For 17 crystals of space group P3m1, we calculated the volume per atom, elastic constant C11 and elastic constant C12 with MACE-MPA-0+D3(BJ), using MACE 0.3.16. The results are collected in the table below. Unlike the other columns, the mean atomic mass is fixed by the formula and was not calculated.

| crystal | mean atomic mass (u) | volume per atom (Å³) | C11 (GPa) | C12 (GPa) |
|---|---|---|---|---|
| Hf2Se3S | 104.3 | 23.3 | 122.8 | 18 |
| GaIn3Te4 | 115.6 | 33.8 | 52.2 | 20 |
| Ga8Te3Se3S2 | 77.6 | 25.9 | 72.4 | 22 |
| ZrTiSe2S2 | 60.2 | 21.6 | 129.8 | 31 |
| CuSbPCl | 62.9 | 19.6 | 64.9 | 34 |
| MgZnCd2Te4 | 103.1 | 33.0 | 59.8 | 36 |
| MgZnCd2Se4 | 78.8 | 26.6 | 68.6 | 41 |
| Zn2TeSe | 84.3 | 25.6 | 84.5 | 45 |
| Mg3Zn2CdS6 | 42.4 | 21.9 | 98.8 | 51 |
| MgZnCd2S4 | 55.3 | 23.1 | 82.8 | 52 |
| Mo4SeS7 | 57.3 | 18.0 | 288.3 | 70 |
| MgZnCd2O4 | 47.3 | 14.2 | 131.1 | 78 |
| Al2GaIn3N6 | 46.0 | 13.2 | 228.6 | 100 |
| YAlN2 | 36.0 | 14.1 | 201.5 | 103 |
| ScInN2 | 46.9 | 14.8 | 193.6 | 106 |
| Si5SnC6 | 27.6 | 11.2 | 402.5 | 127 |
| Al5GaN6 | 24.1 | 10.6 | 362.1 | 136 |

In general, the mean atomic mass is lower where the elastic constant C12 is higher, with some exceptions. Zn2TeSe runs against this trend. Its elastic constant C12 is higher than that of ZrTiSe2S2 (45 GPa against 31 GPa), yet its mean atomic mass is higher (84.3 u against 60.2 u). Of all entries, Al5GaN6 shows the highest elastic constant C12 and Hf2Se3S the lowest, at 136 GPa and 18 GPa respectively.